Computed band gap and maximum instantaneous d-shell moment for a set of crystals with the half-Heusler structure

Using w2dynamics at the PBEsol+DMFT level, we calculated the band gap and maximum instantaneous d-shell moment of 9 crystals with the half-Heusler structure. The results are tabulated below. Before these calculations, all structures had been relaxed with r2SCAN. The DMFT results are for the paramagnetic state at 600 K. The mean atomic mass is derived from the formula alone and is included for reference.

```
crystal  mean atomic mass (u)  band gap (eV)  max. instantaneous moment of a d shell (μB)
NiSiGe                  53.14           0.00                                         0.99
NiSnSb                  99.72           0.00                                         0.96
InNiSn                  97.41           0.00                                         0.94
ZrPdSn                 105.45           0.37                                         0.81
NbGaPt                 119.24           0.51                                         1.72
TiAlAu                  90.61           0.65                                         1.64
HfRhP                  104.12           0.96                                         1.19
ZrRuTe                 106.63           0.98                                         1.42
HfRhSb                 134.39           1.02                                         1.17
```

For the 3 entries that contain nickel, the mean band gap comes to 0.00 eV. For all other entries it is 0.75 eV. There is a broad tendency for a larger band gap to go with a higher mean atomic mass. Compare TiAlAu with NiSnSb: the former has the larger band gap, at 0.65 eV against 0.00 eV, but its mean atomic mass of 90.61 u is lower than the 99.72 u of NiSnSb.